How crystals that contain tin compare: minimum optical phonon frequency, band gap and volume per atom

This table covers 15 crystals that contain tin. Its columns show the minimum optical phonon frequency, band gap and volume per atom. Each value is the result of a calculation with PBE, done in the unnamed plane-wave code.

| crystal | structure | min. optical phonon at Γ (cm⁻¹) | band gap (eV) | volume per atom (Å³) |
|---|---|---|---|---|
| NiCuAgSn | F-43m | 121.35 | 0.00 | 15.444 |
| PtSn | NiAs type | 69.80 | 0.00 | 20.882 |
| Ge2Sn | P-3m1 | 42.12 | 0.00 | 28.055 |
| Cu3AuSn4 | C2/m | 47.41 | 0.00 | 20.465 |
| Sn3Bi2 | P-3m1 | 35.39 | 0.00 | 33.976 |
| GeSn3 | P-4m2 | 42.18 | 0.00 | 33.385 |
| Sn3N4 | P6_3/m | 54.84 | 0.00 | 17.159 |
| Si7Sn | Pmm2 | 79.87 | 0.31 | 22.077 |
| ZnCdSnO4 | Pmma | 46.63 | 0.44 | 13.344 |
| TaSn2SbO6 | I4/m | -185.62 | 0.65 | 14.659 |
| SrSn2PbO6 | Fm-3m | -178.25 | 1.06 | 13.938 |
| SiGe2SnO8 | P2/m | 140.64 | 1.44 | 9.976 |
| TiSi2SnO8 | Cmmm | 137.66 | 1.80 | 9.768 |
| Ba2TiSnO6 | Pmm2 | -228.23 | 1.81 | 13.942 |
| HfSnO4 | Cmmm | 114.39 | 2.16 | 12.746 |

Group the crystals by whether they contain oxygen. The 7 that do have a mean band gap of 1.34 eV. The others have 0.04 eV. The band gap and the volume per atom tend to move in opposite directions. Where the band gap is larger, the volume per atom is usually smaller. Si7Sn and NiCuAgSn go against the trend. The band gap is 0.31 eV for Si7Sn and 0.00 eV for NiCuAgSn. But the volume per atom is 22.077 Å³ for Si7Sn and 15.444 Å³ for NiCuAgSn, so it is larger for Si7Sn.

The volumes here come from PBE, which usually makes them slightly larger than measured. The densities are therefore slightly too low. A minus sign in this table has a special meaning. It marks an imaginary phonon frequency. Such a frequency tells us the structure cannot stay stable as it is.